### Data memo: electron affinity, minimum direct gap and ionisation energy of films that contain oxygen

Below are calculated values of electron affinity, minimum direct gap and ionisation energy for 17 films that contain oxygen. All calculations used PBEsol in VASP. Structures: relaxed in advance with PBE, not with the method used for these values.

```
crystal           crystal structure    film  electron affinity (eV)  minimum direct gap (eV)  ionisation energy (eV)
GeO2(0001)                   P3_221   9.6 Å                    5.06                     3.31                    8.28
TiO2(010)                      Pnma   3.8 Å                    4.33                     3.54                    7.84
Cd2As2O7(110)                  C2/m   5.6 Å                    5.61                     1.98                    7.47
ZrO2(100)                    Pca2_1   5.3 Å                    3.58                     3.75                    7.32
Si2SnO6(001)                   C2/c  10.2 Å                    5.95                     1.39                    7.31
YNbO4(001)                     P2/c  10.6 Å                    3.75                     3.54                    7.24
Li2NbBiO6(11-20)                R-3   7.9 Å                    6.19                     0.88                    7.04
ZrHfO4(100)                   I-4m2   8.0 Å                    2.90                     4.23                    6.78
ScTaO4(001)                    P2/c  10.3 Å                    3.49                     3.27                    6.76
ZnHgO2(11-20)                  P3m1   6.8 Å                    5.10                     1.22                    6.25
LiSiNO(100)                  Pca2_1  13.1 Å                    2.45                     3.68                    6.01
YClO(100)                    P4/nmm   9.8 Å                    1.76                     4.56                    5.99
NaAlO2(010)                  Pna2_1  10.6 Å                    2.73                     3.01                    5.69
HfO2(001)                    rutile   8.1 Å                    2.08                     3.24                    5.27
Mg3ZnO4(11-20)                 R-3m   7.6 Å                    3.44                     1.26                    4.70
Li2PdO2(010)                   Immm   7.6 Å                    3.33                     1.18                    4.16
Y2O3(0001)                     R-3c   7.6 Å                    1.29                     2.95                    4.01
```

The electron affinity and the ionisation energy tend to rise together. Where the electron affinity is larger, the ionisation energy is mostly higher. One exception is Li2NbBiO6(11-20) against TiO2(010): Li2NbBiO6(11-20) has the larger electron affinity (6.19 eV against 4.33 eV), yet its ionisation energy is lower (7.04 eV against 7.84 eV).